Crystals that contain magnesium: band gaps

Calculated quantities: band gaps. Set: 10 crystals that contain magnesium. Method: HSE06. Program: VASP 6.6.1. Structures used in these calculations had been relaxed with LDA. The column for mean atomic mass is derived from the composition alone.

\begin{tabular}{lrr}
\hline
crystal & band gap (eV) & mean atomic mass (u) \\
\hline
MgHf2ZnO6 (R3) & 6.5 & 54 \\
MgO (zinc blende) & 5.4 & 20 \\
MgZnGe2O6 (R3) & 5.2 & 33 \\
MgZnSn2O6 (R3) & 3.9 & 42 \\
Mg4Se3S (R3m) & 3.8 & 46 \\
MgZnO2 (R3m) & 3.3 & 30 \\
Mg3Cd5S8 (Pm) & 3.0 & 56 \\
MgCdSeS (R3m) & 2.9 & 62 \\
MgZnCdTe3 (Imm2) & 2.3 & 97 \\
Mg2ZnCd2HgTe6 (C2) & 1.9 & 109 \\
\hline
\end{tabular}

In general, where the band gap is larger, the mean atomic mass is lower. Compare MgHf2ZnO6 (band gap 6.5 eV, mean atomic mass 54 u) with MgZnO2 (band gap 3.3 eV, mean atomic mass 30 u). Here the crystal with the larger band gap has the higher mean atomic mass. The 4 crystals that contain cadmium have a mean band gap of 2.5 eV. The others have a mean of 4.7 eV.